# Table of crystals that contain strontium with their computed longitudinal speed of sound, Poisson's ratio and volume per atom

For 9 crystals that contain strontium we calculated the longitudinal speed of sound, Poisson's ratio and volume per atom with PBE in the unnamed code, and the table collects the results.

```
crystal,structure,longitudinal speed of sound (km/s),Poisson's ratio,volume per atom (Å³)
SrHgPI,Pmm2,2.72,0.25,35.63
Sr2Ca,C2/c,3.00,0.30,50.34
SrCa2,C2/c,3.48,0.30,46.15
SrCa5,C2/m,3.80,0.30,44.15
SrLa2O4,Cmcm,4.59,0.38,17.67
BaSr3Si8,R32,5.27,0.26,24.03
SrZnO2,Pnma,5.38,0.27,14.20
SrMn2O4,I4_1/a,5.73,0.33,12.70
SrZrO3,cubic perovskite,7.24,0.26,14.52
```

If you sort by longitudinal speed of sound, the volume per atom tends to drop as you go along. It is a tendency, not a strict rule. Not every pair fits. For SrCa2 the longitudinal speed of sound is 3.48 km/s and for SrHgPI it is 2.72 km/s, so SrCa2 is ahead there. Its volume per atom, however, is larger: 46.15 Å³ for SrCa2, 35.63 Å³ for SrHgPI. If we split the table, the 3 crystals that contain calcium average 46.88 Å³ in volume per atom, and the others average 19.79 Å³. The volume per atom spans from 12.70 Å³ for SrMn2O4 up to 50.34 Å³ for Sr2Ca.